Here are calculated minimum direct gaps for 10 crystals that contain silicon. The calculations were done with PBE0@PBE in GPAW. All structures come from an earlier relaxation with LDA. I took the mean atomic mass straight from the formula, not from the calculations.

```
crystal	structure	minimum direct gap (eV)	mean atomic mass (u)
Si7Ge3	Cm	2.1	41.4
Si3SnO8	C2	6.3	27.6
Si3SnO8	C2/m	6.4	27.6
SiO2	rutile	8.6	20.0
SiS2	I-42d	4.6	30.7
MgSiO3	C2/m	7.8	20.1
SiGeO4	Pc	7.5	27.5
ZnIn2SiO6	I4/m	3.0	41.9
SiGeO4	P-42_1m	6.0	27.5
Mg2SiGeO6	R3	7.7	24.5
```

Where the mean atomic mass is higher, the minimum direct gap is usually smaller. One case against the trend: for Si3SnO8 (C2/m) the mean atomic mass is 27.6 u and the minimum direct gap is 6.4 eV, for SiGeO4 (P-42_1m) the mean atomic mass is 27.5 u and the minimum direct gap is 6.0 eV. The higher mean atomic mass here comes with the larger minimum direct gap.